Crystals that contain tin: band gaps

The table below lists the band gaps of 10 crystals that contain tin, calculated with HSE06 in VASP. Structural relaxation preceded the calculations and was done with PBEsol. The mean atomic mass is not a result of the calculations but follows directly from the formula.

```
crystal      structure  band gap (eV)  mean atomic mass (u)
Mg2SnS3           Immm           1.42                  43.9
Si20Ge2SnPb         P1           0.73                  43.0
Mg2SnSe3          Immm           1.03                  67.4
Si2GeSn          P-4m2           0.80                  61.9
GeSnS4             I-4           3.14                  53.3
Ba2TiSnO6         P4mm           4.17                  53.7
Ge3SnO8           P2/m           3.12                  38.7
TiSnPb2S6         Amm2           1.91                  77.3
Ge2SnTe2Se          Cm           0.45                  99.7
Si3GeSnC3           Cm           0.50                  39.0
```

At 4.17 eV, the band gap of Ba2TiSnO6 is the largest in the table, while Ge2SnTe2Se has the smallest, 0.45 eV. Sorting the entries by mean atomic mass gives no recognizable pattern in the band gap.

A close match in mean atomic mass does not mean a close match in band gap: Ge3SnO8 and Si3GeSnC3 have 38.7 u and 39.0 u, but 3.12 eV and 0.50 eV. The 3 crystals that contain silicon have a mean band gap of 0.68 eV, while the others average 2.18 eV.